Results for films with (11-20) faces that contain carbon: work function and density of states near the Fermi level

For 15 films with (11-20) faces that contain carbon, I calculated the work function and density of states near the Fermi level with PBE as implemented in SIESTA. The results are collected in the following table. All calculations used structures that had previously been relaxed with PBEsol.

| crystal | crystal structure | film | work function (eV) | DOS within 0.2 eV of the Fermi level (states/eV per atom) |
|---|---|---|---|---|
| VSiC2(11-20) | R3m | 4.6 Å | 4.602 | 0.400 |
| Si2GeC(11-20) | P3m1 | 8.6 Å | 4.244 | 0.169 |
| Ta2AlC(11-20) | R-3m | 7.7 Å | 3.334 | 0.584 |
| Si3C(11-20) | R3m | 6.7 Å | 4.667 | 0.332 |
| Hf2CN(11-20) | R-3m | 6.4 Å | 3.056 | 0.475 |
| Zr3TaW2C6(11-20) | – | 9 Å, Ta at the surface | 3.119 | 0.496 |
| TaW2C3(11-20) | P-6m2 | 8.8 Å | 4.003 | 0.511 |
| Si4GeC(11-20) | P3m1 | 7.2 Å | 4.667 | 0.233 |
| TaNbC(11-20) | P3m1 | 7.8 Å | 2.959 | 0.618 |
| La2CCl(11-20) | R-3m | 5.7 Å | 1.765 | 0.865 |
| TaWC(11-20) | P3m1 | 4.6 Å | 3.465 | 0.799 |
| TiNbCN(11-20) | R3m | 6.1 Å | 3.504 | 0.446 |
| TiTaC(11-20) | R3m | 7.7 Å | 2.830 | 0.881 |
| Zr2AlC(11-20) | P6_3/mmc | 4.9 Å | 2.977 | 0.823 |
| TaMoCN(11-20) | P-6m2 | 5.4 Å | 3.660 | 0.304 |

Of the crystals in the table, 4 contain silicon. Their mean work function is 4.545 eV, while that of the others is 3.152 eV. There is a general tendency for the work function to be smaller when the density of states near the Fermi level is higher. The tendency does not hold for TaWC(11-20) and Hf2CN(11-20). The density of states near the Fermi level of TaWC(11-20) is higher (0.799 states/eV per atom, against 0.475 states/eV per atom for Hf2CN(11-20)). Its work function is larger (3.465 eV, against 3.056 eV).